# Gap between filled and empty levels and change in volume per atom of nitrogen-doped crystals that contain oxygen

The gap between filled and empty levels and change in volume per atom were calculated for 8 nitrogen-doped crystals that contain oxygen. The method is r2SCAN+rVV10. The program is the unnamed code.

| crystal | crystal structure | defect | gap between filled and empty levels (eV) | change in volume (%) |
|---|---|---|---|---|
| Mg2VO3 | Immm | N-doped, cell of 36 atoms | 0.00 | 0.021 |
| CrO3 | Ama2 | N-doped, cell of 32 atoms | 1.08 | 0.938 |
| NiIClO8 | R3 | N-doped, cell of 33 atoms | 1.20 | 0.331 |
| MgZn3O4 | P-4m2 | N-doped, cell of 32 atoms | 0.00 | -0.083 |
| ZrO2 | I4_1/amd | N-doped, cell of 30 atoms | 1.47 | 0.607 |
| Ba3SnO | Pm-3m | N-doped, cell of 40 atoms | 0.00 | 0.691 |
| PbO2 | Pbcn | N-doped, cell of 24 atoms | 0.00 | 1.312 |
| CaCO3 | R-3c | N-doped, cell of 40 atoms | 2.30 | 0.610 |

The gap between filled and empty levels and the change in volume per atom show no clear relation in this table.